**Crystals that contain tin: mean nearest-neighbour distance and density**

Below are mean nearest-neighbour distance and density of 9 crystals that contain tin. All values were calculated with TPSS using VASP.

```json
[
  {"crystal": "Si5Sn", "structure": "P3m1", "mean nearest-neighbour distance (Å)": 2.392, "density (g/cm³)": 3.189},
  {"crystal": "Si3Sn", "structure": "R3m", "mean nearest-neighbour distance (Å)": 2.423, "density (g/cm³)": 3.540},
  {"crystal": "SiGe2Sn", "structure": "Pmm2", "mean nearest-neighbour distance (Å)": 2.516, "density (g/cm³)": 4.727},
  {"crystal": "KSn2", "structure": "cubic Laves", "mean nearest-neighbour distance (Å)": 3.422, "density (g/cm³)": 4.790},
  {"crystal": "SiGeSn2", "structure": "P-4m2", "mean nearest-neighbour distance (Å)": 2.643, "density (g/cm³)": 4.896},
  {"crystal": "CaSn3", "structure": "Cu3Au type", "mean nearest-neighbour distance (Å)": 3.354, "density (g/cm³)": 6.165},
  {"crystal": "Sr2HfSnO6", "structure": "I4/m", "mean nearest-neighbour distance (Å)": 2.180, "density (g/cm³)": 6.924},
  {"crystal": "Ge2Sn3", "structure": "P4/mbm", "mean nearest-neighbour distance (Å)": 3.023, "density (g/cm³)": 6.924},
  {"crystal": "YMn6Ge4Sn2", "structure": "P-6m2", "mean nearest-neighbour distance (Å)": 2.628, "density (g/cm³)": 7.981}
]
```

No clear relation between density and mean nearest-neighbour distance appears in this table. The density barely differs between SiGe2Sn (4.727 g/cm³) and KSn2 (4.790 g/cm³). The mean nearest-neighbour distance does: 2.516 Å against 3.422 Å. The density ranges from 3.189 g/cm³ for Si5Sn to 7.981 g/cm³ for YMn6Ge4Sn2. The 4 crystals that contain silicon have a mean density of 4.088 g/cm³, the others one of 6.557 g/cm³.